Surface energy and mean nearest-neighbour distance in films that contain bismuth from calculations

For 9 films that contain bismuth, the surface energy and mean nearest-neighbour distance were calculated with PET-OMat-S. The calculations were done in UPET. The table shows the results.

```
crystal              crystal structure    film  surface energy (J/m²)  mean nearest-neighbour distance (Å)
Ni4BiAs3(100)                     Imm2   5.5 Å                   0.85                                2.362
LaNiBi(110)               half-Heusler   9.4 Å                   0.80                                2.681
SrLaBi(100)                     I4/mmm   4.9 Å                   0.50                                3.341
HfPdBi(110)                       I4mm   7.2 Å                   0.90                                2.805
Sr2Ca2Bi2O(100)                   Imm2   7.2 Å                   0.62                                2.738
Al3Ga3Bi2SbAs3(010)                 Cm  19.2 Å                   0.35                                2.548
IrBi2(010)                      P2_1/c  10.2 Å                   0.61                                2.708
NiBi(10-10)                  NiAs type  10.7 Å                   0.77                                2.628
PtBi(11-20)                  NiAs type   6.5 Å                   0.52                                2.802
```

SrLaBi(100) has a mean nearest-neighbour distance of 3.341 Å. This is the largest mean nearest-neighbour distance in the table. Ni4BiAs3(100) has the smallest mean nearest-neighbour distance, at 2.362 Å. The mean nearest-neighbour distance does not show a clear connection to the surface energy here. A similar mean nearest-neighbour distance does not mean a similar surface energy. HfPdBi(110) and PtBi(11-20) show this with a mean nearest-neighbour distance of 2.805 Å and 2.802 Å, but a surface energy of 0.90 J/m² and 0.52 J/m².